A look at the elastic constant C11, elastic constant C13 and lattice parameter c of crystals of space group P4_2/mmc

Here are 6 crystals of space group P4_2/mmc, each with its elastic constant C11, elastic constant C13 and lattice parameter c. None of these numbers is measured. They come from PBEsol calculations that I ran in CP2K 2026.2.

<table>
<tr><th>crystal</th><th>C11 (GPa)</th><th>C13 (GPa)</th><th>c (Å)</th></tr>
<tr><td>PtS</td><td>209</td><td>136.55</td><td>6.1339</td></tr>
<tr><td>PdS</td><td>153</td><td>110.27</td><td>6.1610</td></tr>
<tr><td>PtSe</td><td>155</td><td>109.82</td><td>6.4823</td></tr>
<tr><td>NiSe</td><td>139</td><td>95.17</td><td>6.0590</td></tr>
<tr><td>PdSe</td><td>112</td><td>92.40</td><td>6.4896</td></tr>
<tr><td>SnSe</td><td>35</td><td>29.71</td><td>8.2609</td></tr>
</table>

I see a general tendency for the elastic constant C13 to be higher when the elastic constant C11 is higher. It is a tendency, not a law. PtSe and PdS break the pattern. With 155 GPa, PtSe has the higher elastic constant C11 (against 153 GPa for PdS), while its elastic constant C13 of 109.82 GPa is lower than the 110.27 GPa of PdS.